The table holds calculated mean nearest-neighbour distance and surface energy of 13 films with (100) faces. Method: MACE-MPA-0. Program: MACE.

```
crystal,crystal structure,film,mean nearest-neighbour distance (Å),surface energy (J/m²)
Sb2Te3(100),Immm,6.5 Å,3.0316,0.239
GeTe(100),Pnma,18.0 Å,2.8069,0.101
IrRu2(100),Immm,6.8 Å,2.6172,2.950
TiNiGe2(100),Pmn2_1,5.8 Å,2.4853,1.206
TiNiSi(100),Pnma,9.2 Å,2.3662,2.643
Si5Ge4C(100),Imm2,5.6 Å,2.1997,0.810
Na2BiSbO4(100),C2,5.9 Å,2.1110,0.438
SrLaGaO4(100),I4mm,5.8 Å,2.0915,1.140
Sc2O3(100),C2/m,22.6 Å,2.0501,1.035
HfO2(100),I4_1/amd,7.9 Å,2.0019,0.959
Zn3SO2(100),Imm2,6.9 Å,1.9893,0.520
MgZnO2(100),Ama2,11.5 Å,1.9435,1.299
MgCu2O3(100),Pmmn,6.1 Å,1.8969,0.851
```

Sorting by surface energy gives no clear order in the mean nearest-neighbour distance.